# Crystals of four elements: maximum atomic spin moment and degree of spin polarisation near the Fermi level

Using r2SCAN in VASP, I worked out the maximum atomic spin moment and degree of spin polarisation near the Fermi level for 10 crystals of four elements, and these calculated values make up the table below. All structures had first been relaxed with PBEsol, and these relaxed structures were then used for the calculations.

| crystal | structure | max. spin moment of an atom (μB) | degree of spin polarisation (%) |
|---|---|---|---|
| K2CoAgF6 | Fm-3m | 2.945 | 68.55 |
| CrAgTeSe | R3m | 3.434 | 91.50 |
| TiAl4Ag2Mo | P4/mmm | 1.440 | 39.66 |
| MnNi5CuPt | Pmmm | 3.687 | 60.54 |
| MnCoNi3Pt3 | P-4m2 | 3.889 | 52.11 |
| ZrIrMo2Si4 | Pm | 0.562 | 12.15 |
| TiNbAl3Co | Amm2 | 1.553 | 30.26 |
| Ba2TiReO6 | Fm-3m | 1.704 | 34.33 |
| ZrVSiC | R3m | 0.658 | 1.55 |
| ErCoAgB2 | I-4m2 | 2.748 | 65.05 |

- The degree of spin polarisation near the Fermi level ranges from 1.55 % for ZrVSiC up to 91.50 % for CrAgTeSe.
- The data suggest that the degree of spin polarisation near the Fermi level tends to increase with the maximum atomic spin moment, even if not every crystal follows this.
- One exception concerns MnCoNi3Pt3 and K2CoAgF6. The maximum atomic spin moment is larger for MnCoNi3Pt3 (3.889 μB) than for K2CoAgF6 (2.945 μB), while the degree of spin polarisation near the Fermi level of MnCoNi3Pt3, at 52.11 %, is lower than that of K2CoAgF6, at 68.55 %.
- The 4 crystals that contain silver have a mean degree of spin polarisation near the Fermi level of 66.19 %, whereas the others have a mean of 31.82 %.

The calculations say nothing about whether all these crystals can be made, and a number of them exist only on paper.